Calculations with PBE+U in VASP gave formation energy and lattice parameter a for 8 crystals of space group P6_3/mmc that contain fluorine. The table collects the results.

```
crystal     formation energy (eV/atom)  a (Å)
Rb3MnNi2F9                      −2.779   6.01
Cs2RbNi2F9                      −2.477   6.24
Cs2RbFe2F9                      −2.898   6.33
Cs3Fe2F9                        −2.899   6.45
Cs3MgNi2F9                      −2.905   6.11
Cs2RbCo3F9                      −2.630   6.13
Cs3Mn2ZnF9                      −2.928   6.27
Rb3Mn2FeF9                      −2.937   6.16
```

At 6.45 Å, Cs3Fe2F9 has the largest lattice parameter a in the table. At the other end stands Rb3MnNi2F9, with 6.01 Å. No clear link between the formation energy and the lattice parameter a appears in these data.